Listed below are the density of states near the Fermi level and degree of spin polarisation near the Fermi level of 8 crystals of space group P4/mmm. The values were calculated with VASP 6.6.1 at the PBE level.

| crystal | DOS within 0.2 eV of the Fermi level (states/eV per atom) | degree of spin polarisation (%) |
|---|---|---|
| Mn2ZnFeC | 0.725 | 66.87 |
| InFe2Co | 0.848 | 65.36 |
| LiScMn2O4 | 0.283 | 60.68 |
| AlNi6Cu | 1.073 | 46.19 |
| MnCuAg2 | 0.440 | 30.76 |
| MnAl2Ni | 0.457 | 21.73 |
| BaFeCO2 | 0.344 | 5.28 |
| MnNi3 | 1.827 | 0.90 |

No clear relation between density of states near the Fermi level and degree of spin polarisation near the Fermi level is apparent in this set.